This table gives calculated values of the Debye temperature, formation energy and Poisson's ratio for 13 crystals that contain carbon, obtained with SevenNet-l3i5 in SevenNet.

```
crystal      structure  elastic Debye temperature (K)  formation energy (eV/atom)  Poisson's ratio
Al2PbC2          P-3m1                          341.1                        0.37           0.3322
Si3Sn2C           P321                          260.9                        0.30           0.3574
Si4Ge3SnC2          Cm                          348.3                        0.18           0.3489
CdCS3             R-3c                          188.3                        0.01           0.4175
Zn2Fe3Co3C2       P4mm                          395.9                       −0.06           0.3741
Ta2NbSi9C12       P31m                          621.6                       −0.12           0.2938
Si4GeC5            I-4                          864.3                       −0.14           0.2351
HfMoC             P3m1                          372.9                       −0.45           0.3308
VWCN              P3m1                          593.5                       −0.49           0.2759
TaNb2C3         I4/mmm                          601.2                       −0.56           0.2741
Ti5AlSiC3          R3m                          639.6                       −0.84           0.2690
ZrHfCN            P3m1                          501.1                       −1.26           0.2831
SiCO4            F-43m                          814.3                       −1.70           0.3394
```

Al2PbC2 has the highest formation energy in the table (0.37 eV/atom). The lowest formation energy is found for SiCO4 (−1.70 eV/atom). With some exceptions, the crystals with higher Debye temperatures are those with lower formation energies. The tendency does not hold for Si4GeC5 and ZrHfCN. The Debye temperature of Si4GeC5, 864.3 K, is higher than that of ZrHfCN, 501.1 K, but its formation energy, −0.14 eV/atom, is higher than the −1.26 eV/atom of ZrHfCN.